For 15 crystals of four elements, the table gives the mean nearest-neighbour distance, shear modulus, elastic constant C12 and formation energy obtained from SevenNet-0+D3(BJ) calculations in SevenNet.

| crystal | mean nearest-neighbour distance (Å) | shear modulus (GPa) | C12 (GPa) | formation energy (eV/atom) |
|---|---|---|---|---|
| Sc4Zr2TiO12 (R-3) | 2.051 | 83.2 | 164.8 | -3.44 |
| Sc4ZrTi2O12 (R-3) | 2.005 | 83.7 | 160.4 | -3.41 |
| Cd2SiGeO6 (R3) | 1.903 | 50.9 | 143.0 | -1.81 |
| MgZnSi2O6 (R3) | 1.815 | 94.0 | 134.0 | -2.55 |
| Cd4SiSnO8 (F-43m) | 1.956 | 37.1 | 110.0 | -1.55 |
| NaCeTi2O6 (Fm-3m) | 2.093 | 93.3 | 107.7 | -3.04 |
| GaInCu2O4 (P-3m1) | 1.913 | 29.9 | 90.9 | -1.23 |
| SrTaSbO6 (F-43m) | 2.068 | 104.9 | 80.3 | -2.45 |
| InSb3Te4Se2 (R3m) | 2.931 | 8.9 | 41.8 | -0.25 |
| Mg2Cd2TeSe3 (P3m1) | 2.612 | 12.3 | 40.2 | -0.80 |
| Bi5AsTe3Se3 (P3m1) | 2.957 | 11.2 | 35.3 | -0.22 |
| BiSbTe2Se (R3m) | 2.980 | 11.9 | 30.6 | -0.23 |
| ScSbTeSe2 (R3m) | 2.754 | 17.7 | 28.5 | -0.88 |
| NaBiAsBr (R3m) | 2.803 | 11.0 | 20.9 | -0.77 |
| Cs4TaBiF12 (P-3m1) | 2.296 | 5.4 | 10.9 | -2.94 |

Taken over the whole table, a higher elastic constant C12 is mostly found together with a higher shear modulus. With a shear modulus of 104.9 GPa, SrTaSbO6 exceeds Cd2SiGeO6 (50.9 GPa) in this respect, yet the elastic constant C12 of SrTaSbO6, 80.3 GPa, is lower than that of Cd2SiGeO6, 143.0 GPa. Another exception is ScSbTeSe2 compared with InSb3Te4Se2. Although the shear modulus of ScSbTeSe2 is higher (17.7 GPa versus 8.9 GPa), its elastic constant C12 (28.5 GPa) is lower than that of InSb3Te4Se2 (41.8 GPa). Among these crystals, Sc4Zr2TiO12 has the highest elastic constant C12, at 164.8 GPa, while Cs4TaBiF12 has the lowest, at 10.9 GPa.